Calculated basal-plane phonon-limited resistivity at 300 K and elastic constant C33 of crystals of four elements

For 8 crystals of four elements, the basal-plane phonon-limited resistivity at 300 K and elastic constant C33 below were calculated with PBEsol in the unnamed code.

| crystal | structure | basal-plane phonon-limited resistivity at 300 K (μΩ cm) | C33 (GPa) |
|---|---|---|---|
| NbVCO | P3m1 | 29.2 | 550.1 |
| NbAlPC | P3m1 | 32.3 | 230.5 |
| V3WSi2C2 | P3m1 | 30.8 | 346.7 |
| TaNb2WC2 | P3m1 | 20.5 | 491.2 |
| Zr4Al2CN | P-3m1 | 30.1 | 234.8 |
| Ti2Ta2VN5 | P-6m2 | 35.5 | 830.3 |
| Zr4AlSiN2 | P-6m2 | 25.6 | 269.1 |
| Nb3VCN3 | P3m1 | 19.6 | 809.2 |

Of these, Ti2Ta2VN5 has the highest elastic constant C33 (830.3 GPa) and NbAlPC the lowest elastic constant C33 (230.5 GPa). Here the basal-plane phonon-limited resistivity at 300 K does not follow the elastic constant C33 in any clear pattern. Those that contain aluminium, 3 in all, average 244.8 GPa in elastic constant C33. The remaining crystals average 605.5 GPa. These results say nothing about whether each crystal can be made. Some exist only on paper.